This table summarizes volume per atom, band gap and density of 9 crystals of space group Imm2, as computed at the LDA level with CP2K. In general, LDA underestimates band gaps relative to measurement.

\begin{tabular}{lrrr}
\hline
crystal & volume per atom (Å³) & band gap (eV) & density (g/cm³) \\
\hline
Hg3Se2S & 26.97 & 0.000 & 8.1 \\
GaIn4N5 & 14.40 & 0.000 & 6.9 \\
GeSb2Te2Se2 & 28.47 & 0.000 & 6.1 \\
Si3Ge5Pb2 & 23.55 & 0.000 & 6.1 \\
GaIn4Sb4As & 31.22 & 0.000 & 5.8 \\
GaIn4As5 & 26.50 & 0.000 & 5.7 \\
Ga2InAs3 & 23.91 & 0.000 & 5.5 \\
AlGa2In2As5 & 24.30 & 0.196 & 5.3 \\
GaIn4P5 & 23.79 & 0.626 & 4.8 \\
\hline
\end{tabular}

Densities range from 4.8 g/cm³ for GaIn4P5 to 8.1 g/cm³ for Hg3Se2S. In general, band gap falls as density rises in this set. Among the 6 crystals that contain indium, the mean density is 5.7 g/cm³. For all others it is 6.8 g/cm³.